Density, Fermi velocity and volume per atom of crystals that contain iridium

Using VASP 6.6.1 at the optB88-vdW level, the density, Fermi velocity and volume per atom were computed for 12 crystals that contain iridium, and the table below reports them. The mean atomic mass listed here is derived from the formula, not computed by the workflow.

```
crystal             density (g/cm³)  mean Fermi velocity (×10⁵ m/s)  mean atomic mass (u)  volume per atom (Å³)
GaIr (R-3m)                  14.704                             5.9                130.97                14.791
AlCuAgIr (P3m1)              10.944                             6.6                 97.65                14.817
LiAl2Ir (Heusler)             7.625                             7.8                 63.28                13.781
CuAgIrRu (P3m1)              13.184                             4.5                116.18                14.633
TiIr3 (Cu3Au type)           17.722                             4.6                156.13                14.629
Cu2Ir (CdI2 type)            13.485                             4.1                106.44                13.107
TaIr3 (Cu3Au type)           20.692                             6.0                189.40                15.200
AlIr (CsCl type)             13.238                             3.7                109.60                13.748
Al2CuIr (P4/mmm)              9.504                             7.1                 77.43                13.529
IrW (Pmma)                   20.489                             5.7                188.03                15.239
NbIr (P4/mmm)                14.717                             6.2                142.56                16.085
NiIrSi2 (Pmm2)                9.813                             5.3                 76.77                12.991
```

In general, a higher density goes along with a higher mean atomic mass in these crystals, with some exceptions. Not every pair fits the tendency. The density of Cu2Ir (13.485 g/cm³) is higher than that of CuAgIrRu (13.184 g/cm³), but the mean atomic mass of Cu2Ir, 106.44 u, is lower than the 116.18 u found for CuAgIrRu. For the 4 entries that contain aluminium, the density averages 10.328 g/cm³, compared with 15.601 g/cm³ for all other entries. Looking at the density column, TaIr3 stands at the top with 20.692 g/cm³, whereas LiAl2Ir, at 7.625 g/cm³, has the lowest density of the table.